We calculated the mean nearest-neighbour distance, density and formation energy for 9 crystals that contain silver using PBEsol in VASP, and the results are gathered in the table. No calculation is behind the mean atomic mass. It is fixed by the composition given in the formula.

```
crystal                   mean atomic mass (u)  mean nearest-neighbour distance (Å)  density (g/cm³)  formation energy (eV/atom)
Ag2H6SeSO10 (P1)                            25                                1.357              3.6                       -0.95
KAgF3 (cubic perovskite)                    41                                2.330              4.2                       -1.86
LiAl2AgO4 (P-6m2)                           29                                1.877              4.7                       -2.34
AgH2N (I-4)                                 31                                1.356              4.7                        0.12
Ag3AsS4 (Pmn2_1)                            66                                2.313              5.0                       -0.09
CsKAg2F6 (I422)                             50                                2.323              5.0                       -1.87
CoAgSiGe (Pmc2_1)                           67                                2.348              7.7                       -0.14
AgPbAs (P4_2/mmc)                          130                                2.622              7.9                        0.22
AgIrRu2 (Pmm2)                             126                                2.634             14.6                        0.41
```

Crystals with a higher mean atomic mass tend to have a larger mean nearest-neighbour distance as well, though the trend has exceptions. Compare Ag3AsS4 with KAgF3. The mean atomic mass is 66 u for Ag3AsS4 and 41 u for KAgF3, so Ag3AsS4 has the higher mean atomic mass. Even so, its mean nearest-neighbour distance is smaller: 2.313 Å against 2.330 Å.